How crystals that contain niobium compare in elastic constant C13 and basal-plane Drude plasma energy

Here are 7 crystals that contain niobium, each with its elastic constant C13 and basal-plane Drude plasma energy. The numbers come from calculations with PBEsol, run in the unnamed plane-wave code.

| crystal | structure | C13 (GPa) | basal-plane Drude plasma energy (eV) |
|---|---|---|---|
| NbRhIr2 | P4/mmm | 229 | 5.786 |
| NbMo2 | P4/mmm | 153 | 7.870 |
| HfTaNbN3 | I4mm | 123 | 9.930 |
| TiNb3 | P4/mmm | 131 | 7.398 |
| Ta3NbN2 | P3m1 | 218 | 5.709 |
| Hf2NbCN2 | P-3m1 | 191 | 6.745 |
| NbVN2 | P3m1 | 209 | 3.260 |

In most cases, the crystals with the higher basal-plane Drude plasma energy show the lower elastic constant C13. NbRhIr2 and NbVN2 go against this tendency. NbRhIr2 has the higher basal-plane Drude plasma energy, 5.786 eV against 3.260 eV. Yet its elastic constant C13 is higher, 229 GPa against 209 GPa. The elastic constant C13 spans a range from 123 GPa for HfTaNbN3 to 229 GPa for NbRhIr2.